Formation energy and minimum direct gap of crystals that contain zinc

For this table I ran CP2K with PBE on 11 crystals that contain zinc and took their formation energy and minimum direct gap from the output.

| crystal | structure | formation energy (eV/atom) | minimum direct gap (eV) |
|---|---|---|---|
| Zn3SeS2 | I-4m2 | -0.8197 | 1.587 |
| ZnSnTeSe | R3m | -0.4280 | 0.284 |
| MgZn2WO6 | I4/m | -1.7665 | 1.683 |
| Zn2Sn2AsP3 | C2 | -0.1981 | 0.404 |
| Mg2Zn3CdO6 | P3m1 | -1.6977 | 0.496 |
| MgZn5S6 | Pmm2 | -0.9265 | 2.057 |
| Zn7Se3S4 | R3m | -0.7794 | 1.267 |
| Zn6Se5S | Cm | -0.7437 | 1.212 |
| MgZnAl4S8 | F-43m | -1.1266 | 2.554 |
| Mg2Zn3O5 | R3m | -1.8800 | 1.307 |
| ZnPb3S4 | R-3m | -0.4804 | 0.388 |

Zn2Sn2AsP3 comes out on top in formation energy at -0.1981 eV/atom, while Mg2Zn3O5 sits at the bottom with -1.8800 eV/atom. I see a general trend: a higher formation energy usually comes with a smaller minimum direct gap. I'd point out Zn3SeS2 and Mg2Zn3CdO6 as a counterexample. Zn3SeS2 has a formation energy of -0.8197 eV/atom and Mg2Zn3CdO6 one of -1.6977 eV/atom, while their minimum direct gaps are 1.587 eV and 0.496 eV, so the minimum direct gap of Zn3SeS2 is larger. A further case is MgZn5S6 compared with Mg2Zn3O5. With -0.9265 eV/atom against -1.8800 eV/atom, MgZn5S6 has a higher formation energy, though its minimum direct gap is larger, at 2.057 eV for MgZn5S6 and 1.307 eV for Mg2Zn3O5. Among the 3 crystals that contain oxygen, the mean formation energy is -1.7814 eV/atom, compared with -0.6878 eV/atom for the remaining ones.